Surface energy, ionisation energy, minimum direct gap and electron affinity of films with (10-10) faces from calculation

We calculated the surface energy, ionisation energy, minimum direct gap and electron affinity of 8 films with (10-10) faces with PBE as implemented in VASP, and the table that follows reports the values obtained.

| crystal | crystal structure | film | surface energy (J/m²) | ionisation energy (eV) | minimum direct gap (eV) | electron affinity (eV) |
|---|---|---|---|---|---|---|
| Li3Al2GaO6(10-10) | P31m | 13.9 Å | 0.97 | 5.9 | 1.79 | 4.1 |
| HgSe(10-10) | P3_221 | 12.4 Å | 0.14 | 5.7 | 1.34 | 4.4 |
| CuCl(10-10) | wurtzite | 10.0 Å | −0.12 | 5.4 | 1.28 | 4.1 |
| ZnHgSe2(10-10) | P6_3mc | 11.0 Å | 0.20 | 5.3 | 0.54 | 4.8 |
| AlAs(10-10) | wurtzite | 14.0 Å | 0.62 | 5.3 | 1.61 | 3.8 |
| PbS(10-10) | P6_3mc | 10.7 Å | 0.27 | 5.0 | 0.84 | 4.1 |
| AlSb(10-10) | wurtzite | 7.6 Å | 0.46 | 4.9 | 1.16 | 3.8 |
| YAl2N3(10-10) | P-3m1 | 13.4 Å | 1.93 | 2.2 | 0.25 | 1.9 |

The calculated minimum direct gap reaches its largest value for Li3Al2GaO6(10-10), namely 1.79 eV, and its smallest for YAl2N3(10-10), namely 0.25 eV. On the whole, the ionisation energy is higher where the minimum direct gap is larger, even if not every pair of crystals follows this pattern. An exception to the trend appears when AlSb(10-10) is compared with ZnHgSe2(10-10). The minimum direct gap of AlSb(10-10), 1.16 eV, is larger than that of ZnHgSe2(10-10), 0.54 eV, and still its ionisation energy is lower, 4.9 eV against 5.3 eV.